# Gap between filled and empty levels and maximum atomic spin moment computed for point defects in crystals that contain lithium

We calculated the gap between filled and empty levels and maximum atomic spin moment of 8 point defects in crystals that contain lithium with PBEsol+U, using SIESTA, and the results are collected in the following table. Structural relaxation had been carried out beforehand using PBEsol.

```
crystal    crystal structure                                      defect  gap between filled and empty levels (eV)  max. spin moment of an atom (μB)
Li2AlFeO4             Pmn2_1                   S-doped, cell of 32 atoms                                       1.9                              4.09
Li2MnF6             P4_2/mnm   F vacancy (site 2 of 2), cell of 35 atoms                                       1.9                              3.75
LiMnRhO4                Imma                Mn vacancy, cell of 27 atoms                                       0.0                              3.11
Li4Co3OF8                 Cm  Co vacancy (site 1 of 3), cell of 47 atoms                                       0.5                              2.95
LiVF3                    R3c                                    12.5% Ti                                       1.6                              2.75
Li2CrO4                 Cmcm   O vacancy (2-fold site), cell of 27 atoms                                       0.3                              1.62
LiMgVO4                 Cmcm          Mg-on-V antisite, cell of 28 atoms                                       0.0                              0.72
LiTaO3                   R3c                  Ti-doped, cell of 40 atoms                                       0.0                              0.13
```

The data suggest that the gap between filled and empty levels is generally larger in crystals whose maximum atomic spin moment is larger. An exception is the Mn vacancy in LiMnRhO4: its maximum atomic spin moment (3.11 μB) is larger than that of LiVF3 with 12.5% Ti (2.75 μB), yet its gap between filled and empty levels (0.0 eV) is smaller than that of LiVF3 with 12.5% Ti (1.6 eV). The mean gap between filled and empty levels is 1.3 eV for the 3 crystals that contain fluorine and 0.4 eV for the rest of the set.